What follows are calculated change in volume per atom, density of states near the Fermi level and distance to the site's neighbours for 8 point defects in crystals that contain silicon. I did the calculations in VASP at the PBEsol level.

```
crystal,crystal structure,defect,change in volume (%),DOS within 0.4 eV of the Fermi level (states/eV per atom),mean distance to neighbours (Å)
FePdSi4,R-3m,"Ag-doped, cell of 24 atoms",1.2,0.387,2.578
Si3Pb3N8,C2,12.5% S,10.5,0.202,2.255
MnSi,P2_13,12.5% Zn,2.0,0.774,2.596
CaSiGe,R3m,25% Sb,2.8,0.338,2.646
Ni3Si,R-3m,"16.7% Au, +1.2% biaxial strain in the (111) plane",6.6,0.497,2.528
CoNi3Si2,Pmc2_1,"Ge-doped, cell of 24 atoms",1.0,0.532,2.428
Zr2CoNiSi4,Pm,12.5% Hf,-0.1,0.405,2.978
Ti4AlSi3,I4/mmm,"As-doped, cell of 32 atoms",0.6,0.629,2.762
```

I get the largest change in volume per atom for Si3Pb3N8 with 12.5% S (10.5 %) and the smallest change in volume per atom for Zr2CoNiSi4 with 12.5% Hf (-0.1 %). I see a general trend: a larger distance to the site's neighbours usually comes with a smaller change in volume per atom. CaSiGe with 25% Sb and Ge-doped CoNi3Si2 don't fit the trend. Although CaSiGe with 25% Sb has the larger distance to the site's neighbours (2.646 Å versus 2.428 Å), its change in volume per atom is larger: 2.8 % against 1.0 %.